Mean nearest-neighbour distance and density of crystals of space group P4_2/nmc

Calculated mean nearest-neighbour distance and density for 12 crystals of space group P4_2/nmc. Method: PET-OMat-S+D3(BJ). Code: UPET 0.3.1. Mean atomic mass is not a calculated result. It follows from the formula.

```
crystal  mean nearest-neighbour distance (Å)  mean atomic mass (u)  density (g/cm³)
GeS2                                  2.2482                  45.6              3.5
SnO2                                  2.0443                  50.2              7.2
Zn3P2                                 2.3426                  51.6              4.8
SiS2                                  2.1510                  30.7              2.5
HfSe2                                 2.6265                 112.1              8.0
ZrO2                                  2.0761                  41.1              6.0
SnS2                                  2.4277                  60.9              4.0
HgI2                                  2.8399                 151.5              6.3
CsInCl4                               2.5812                  64.9              2.9
CsLuCl4                               2.6195                  74.9              3.2
CsScCl4                               2.5417                  53.3              2.4
HfO2                                  2.0589                  70.2             10.6
```

Crystals with a larger mean nearest-neighbour distance mostly have a higher mean atomic mass too. Not without exceptions. Compare Zn3P2 and HfO2. Zn3P2 has the larger mean nearest-neighbour distance, 2.3426 Å against 2.0589 Å. But its mean atomic mass is lower, 51.6 u against 70.2 u. A further exception is SiS2 versus SnO2. SiS2 has mean nearest-neighbour distance 2.1510 Å and mean atomic mass 30.7 u. SnO2 has mean nearest-neighbour distance 2.0443 Å and mean atomic mass 50.2 u. The larger mean nearest-neighbour distance goes with the lower mean atomic mass here too. The mean nearest-neighbour distance of HgI2 is the largest here, 2.8399 Å. That of SnO2 is the smallest, 2.0443 Å.